Table of band gaps for crystals that contain gallium

With LAK in VASP, we calculate the band gaps of 12 crystals that contain gallium and list them below. The calculations start from crystal structures that PBEsol has already relaxed. Unlike the other columns, the mean atomic mass is not a calculated result but follows from the formula.

```
crystal        structure  mean atomic mass (u)  band gap (eV)
GaInN2             P-4m2                    53          1.004
AlGaO3               R32                    29          5.113
CrGaP              P-62m                    51          0.000
Ga2In2BiSbP2        P3m1                    95          0.000
Ga2InAs3           I-4m2                    80          0.968
Ba3VGa3Si2O14       P321                    41          2.442
Sc2GaN3            P-3m1                    34          1.426
Sr2Al2GaGe          Pmm2                    62          0.000
AlGa3Sb4             R3m                    90          0.841
Sc2AlGa2N5          R-3m                    33          1.871
AlGaCoPd            P4mm                    66          0.000
Ga2In2SbP3          Amm2                    73          0.263
```

Splitting the table, we find a mean band gap of 0.088 eV among the 3 crystals that contain phosphorus and 1.518 eV among the remaining ones. Where the mean atomic mass is higher, the band gap tends to be smaller. Compare Ga2InAs3 and CrGaP. The mean atomic mass of Ga2InAs3 is higher, 80 u against 51 u, but its band gap is larger: 0.968 eV against 0.000 eV. The trend fails for AlGa3Sb4 and Sr2Al2GaGe too. Here AlGa3Sb4 carries the higher mean atomic mass (90 u against 62 u), while the band gap of AlGa3Sb4, 0.841 eV, is larger than the 0.000 eV of Sr2Al2GaGe.